Computed effective electron mass, volume per atom and Young's modulus of crystals of four elements

Calculations with r2SCAN in the unnamed code gave the effective electron mass, volume per atom and Young's modulus shown here. The table contains 17 crystals of four elements. The column with the mean atomic mass comes from the formula alone.

```
crystal      structure  electron mass (mₑ)  volume per atom (Å³)  Young's modulus (GPa)  mean atomic mass (u)
AlCuC2O6           R-3                1.18                 9.089                   78.5                 21.05
LaYAl2O6        P4/mmm                0.52                10.421                  358.3                 37.78
Sr2HfGeO6        Fm-3m                0.89                12.317                  283.6                 52.24
LaLuAl2O6        P-3m1                0.40                12.375                  179.5                 46.38
ScIn2Cu3O6        C2/m                0.62                13.392                  111.3                 46.77
Ba2SrHf3O9      P4/mmm                0.49                14.371                  267.0                 69.45
Ba3Hf2PbO9      P4/mmm                0.35                14.938                  237.2                 74.68
LiInCo4Se8       F-43m                0.33                19.531                   95.4                 70.66
Ga3InSbP3          R3m                0.10                23.593                  106.9                 67.33
GaInAsP           Pmm2                0.06                24.173                  100.0                 72.61
ZnCd5SeS5         P31m                0.15                24.877                   50.7                 72.23
BeCd5Se3S3        P3m1                0.15                25.131                   45.7                 75.35
Sn4TeSeS6          R3m                0.39                25.455                   64.7                 72.81
NbAu3Se2S2        Cmm2                0.23                26.763                   47.5                113.23
Zn3CdTe2Se2       Fmm2                0.11                27.055                   60.5                 90.21
Li2HgSiTe4       I-42m                0.15                30.593                   32.2                 94.12
RbSr2AsBr2       P-6m2                0.28                35.548                   35.6                 82.57
```

- Among these crystals, the Young's modulus is highest for LaYAl2O6 (358.3 GPa). It is lowest for Li2HgSiTe4 (32.2 GPa).
- In most cases, the crystal with the larger volume per atom has the lower Young's modulus. Some pairs break this pattern.
- Ba3Hf2PbO9 and AlCuC2O6 go against this tendency. Ba3Hf2PbO9 has the larger volume per atom of the two (14.938 Å³ against 9.089 Å³). Yet its Young's modulus is higher (237.2 GPa against 78.5 GPa).
- Among the crystals, 3 contain hafnium. Their mean Young's modulus is 262.6 GPa, against 97.6 GPa for the rest.